Below are outward shift of the neighbours and maximum shift of a host atom of 7 point defects in crystals that contain nickel, calculated with MEAM using LAMMPS.

| crystal | crystal structure | defect | mean outward shift of neighbours (Å) | max. shift of a host atom (Å) |
|---|---|---|---|---|
| Ni2Pt | Immm | Pt vacancy, cell of 26 atoms | 0.0 | 0.16 |
| Ni2Pd | CdI2 type | Pd-on-Ni antisite, cell of 27 atoms | 0.0 | 0.03 |
| MnCo4Ni3 | P-4m2 | Mn vacancy, cell of 31 atoms | 0.0 | 0.02 |
| MnFeCo3Ni3 | R-3m | Fe-on-Mn antisite, cell of 32 atoms | 0.0 | 0.02 |
| MnCoNi6 | P4/mmm | Mn-on-Co antisite, cell of 32 atoms | 0.0 | 0.01 |
| Ni | R-3m | Ni vacancy (site 1 of 2), cell of 26 atoms | 0.0 | 0.01 |
| CoNi | R-3m | Co-on-Ni antisite, cell of 32 atoms | 0.0 | 0.00 |

- Of all entries, the Pt vacancy in Ni2Pt has the largest maximum shift of a host atom (0.16 Å) and the Co-on-Ni antisite in CoNi the smallest (0.00 Å).
- Outward shift of the neighbours does not follow maximum shift of a host atom in any clear way here.
- Split by whether they contain cobalt, the crystals differ in mean maximum shift of a host atom: 0.01 Å for those 4, 0.07 Å for the others.